Data: distance to the site's neighbours and change in volume per atom of tin-doped crystals

10 tin-doped crystals, distance to the site's neighbours and change in volume per atom. All values calculated with PBEsol in VASP.

```
crystal    crystal structure                      defect  mean distance to neighbours (Å)  change in volume (%)
Si2CN4                  Aea2  Sn-doped, cell of 28 atoms                           1.8802                  −3.0
PbSe               rock salt  Sn-doped, cell of 32 atoms                           3.0008                  −0.7
PtBi2                   P31m  Sn-doped, cell of 27 atoms                           2.7331                  −0.4
Al2InAsP2               Imm2  Sn-doped, cell of 30 atoms                           2.6088                   0.2
InSb                wurtzite  Sn-doped, cell of 36 atoms                           2.8671                   0.6
BaCu2AsP                I4mm  Sn-doped, cell of 25 atoms                           2.6140                   1.4
CeAl2            cubic Laves  Sn-doped, cell of 24 atoms                           2.8740                   1.6
Sc2SO2              P6_3/mmc  Sn-doped, cell of 30 atoms                           2.2395                   1.7
AlIr               CsCl type  Sn-doped, cell of 32 atoms                           2.6554                   2.0
ScInN2                  P3m1  Sn-doped, cell of 36 atoms                           2.0916                   2.3
```

The data show no clear dependence of distance to the site's neighbours on change in volume per atom. The change in volume per atom of Sn-doped ScInN2, 2.3 %, is the largest in the table. That of Sn-doped Si2CN4, −3.0 %, is the smallest.